### Computed electron affinity and band gap: films with (100) faces

Each row of the table below is one of 8 films with (100) faces. The columns give the electron affinity and band gap, which we calculated with revPBE in GPAW 26.7.0. As a first step, done beforehand, the crystal structures had been relaxed with PBEsol.

\begin{tabular}{lrrrr}
\hline
crystal & crystal structure & film & electron affinity (eV) & band gap (eV) \\
\hline
ZrTiO4(100) & C2/m & 6.1 Å & 3.9 & 3.57 \\
TiO2(100) & P4\_2/mnm & 11.5 Å & 5.4 & 2.03 \\
Si3GeSn2(100) & Imm2 & 6.2 Å, H-capped & 3.5 & 1.08 \\
Ga2O3(100) & C2/m & 6.0 Å & 4.6 & 2.34 \\
SiO2(100) & rutile & 14.7 Å & 3.5 & 4.69 \\
SrBrF(100) & P4/nmm & 4.2 Å & 2.0 & 4.94 \\
HfO2(100) & – & 7 Å, O at the surface & 2.1 & 3.63 \\
AlGaS3(100) & C2/m & 22.7 Å & 5.1 & 0.95 \\
\hline
\end{tabular}

When we sorted the crystals by band gap, the electron affinity mostly went the other way: where the band gap was larger, the electron affinity was usually smaller. Not all crystals followed this. Compared with Si3GeSn2(100), Ga2O3(100) had a larger band gap, 2.34 eV against 1.08 eV, and still a larger electron affinity, 4.6 eV against 3.5 eV. ZrTiO4(100) and HfO2(100) had nearly the same band gap (3.57 eV and 3.63 eV), but their electron affinity differed clearly: 3.9 eV against 2.1 eV.